The table we put together listed the work function and density of states near the Fermi level of 12 films that contain copper, all calculated with r2SCAN in VASP 6.6.1. We did not relax the structures in these runs. That had been done beforehand with PBEsol.

```
crystal,crystal structure,film,work function (eV),DOS within 0.2 eV of the Fermi level (states/eV per atom)
NiCu2Pt(010),C2/m,6.6 Å,4.513,0.907
YCu(110),CsCl type,9.7 Å,3.257,0.792
CuRuBC(010),Amm2,7.0 Å,4.817,0.657
SrGaCu2(11-20),R-3m,8.4 Å,3.617,0.608
CuO(101),P4_2/mmc,5.0 Å,5.658,0.584
CuSe2(010),Pnnm,12.2 Å,5.213,0.499
MgCu2O3(010),Pmmn,18.7 Å,5.526,0.441
NiCu6(001),C2/m,7.5 Å,4.543,0.407
Al4Cu(001),Immm,7.0 Å,4.132,0.398
SrCu2As2(101),I4/mmm,11.6 Å,4.786,0.329
CuAuSb2(10-10),P-3m1,14.9 Å,4.511,0.302
Al3Cu2Ir(010),Cmmm,18.8 Å,4.812,0.300
```

Put side by side, density of states near the Fermi level and work function showed no clear relation for these crystals. For work function, the range ran from 3.257 eV for YCu(110) up to 5.658 eV for CuO(101).